For 12 crystals of space group P-3m1 that contain carbon we calculated the volume per atom, density and minimum optical phonon frequency with PBE in Quantum ESPRESSO, and the table collects those values. Keep in mind that the mean atomic mass comes from the formula, not from the calculations.

| crystal | mean atomic mass (u) | volume per atom (Å³) | density (g/cm³) | min. optical phonon at Γ (cm⁻¹) |
|---|---|---|---|---|
| K2PdC2 | 41.73 | 24.43 | 2.8 | 52.1 |
| Rb2PdC2 | 60.28 | 27.30 | 3.7 | 37.9 |
| K2PtC2 | 59.46 | 24.51 | 4.0 | 52.3 |
| Cs2PdC2 | 79.25 | 30.29 | 4.3 | 25.5 |
| Ti2CN | 30.44 | 9.95 | 5.1 | 234.2 |
| Ti3CN2 | 30.60 | 9.78 | 5.2 | 168.2 |
| Cs2PtC2 | 96.98 | 29.86 | 5.4 | 25.5 |
| Zr2CN | 52.12 | 12.61 | 6.9 | 178.0 |
| Nb4CS2N | 57.72 | 13.73 | 7.0 | 81.2 |
| HfTi2CN2 | 52.37 | 10.61 | 8.2 | 125.1 |
| Hf2CN | 95.75 | 12.22 | 13.0 | 131.3 |
| Hf3CN2 | 95.92 | 12.03 | 13.2 | 99.0 |

If you sort by minimum optical phonon frequency, the volume per atom mostly goes down, so a higher minimum optical phonon frequency tends to come with a smaller volume per atom. Not every crystal fits, though. Zr2CN has a minimum optical phonon frequency of 178.0 cm⁻¹ against 125.1 cm⁻¹ for HfTi2CN2, but its volume per atom, at 12.61 Å³, is larger than the 10.61 Å³ of HfTi2CN2.

Take the 7 crystals that contain nitrogen. Their mean minimum optical phonon frequency is 145.3 cm⁻¹. For the remaining crystals it's 38.7 cm⁻¹. If we go down the group in the series K2PdC2 52.1 cm⁻¹, Rb2PdC2 37.9 cm⁻¹, Cs2PdC2 25.5 cm⁻¹, the minimum optical phonon frequency keeps falling.